### Work function and density of states near the Fermi level of films with (10-10) faces that contain tin

Below, the table shows the work function and density of states near the Fermi level of 6 films with (10-10) faces that contain tin, as we calculate them with PBEsol in GPAW. We first relax all structures with PBE and then carry out the calculations on them.

```
crystal	crystal structure	film	work function (eV)	DOS within 0.2 eV of the Fermi level (states/eV per atom)
CuAuSn2(10-10)	P-3m1	7.5 Å	4.18	0.566
AuSn(10-10)	NiAs type	15.3 Å	4.26	0.438
AuPdSn2(10-10)	–	15 Å, Sn at the surface	4.33	0.456
Cu3AuSn4(10-10)	P-3m1	7.4 Å	4.20	0.540
Nb3Mn3Sn2As4(10-10)	–	9 Å, Sn at the surface	4.58	0.858
YAuSn(10-10)	–	8 Å, Sn at the surface	4.57	0.533
```

The work function ranges from 4.18 eV for CuAuSn2(10-10) up to 4.58 eV for Nb3Mn3Sn2As4(10-10). The work function does not follow the density of states near the Fermi level in any clear way here.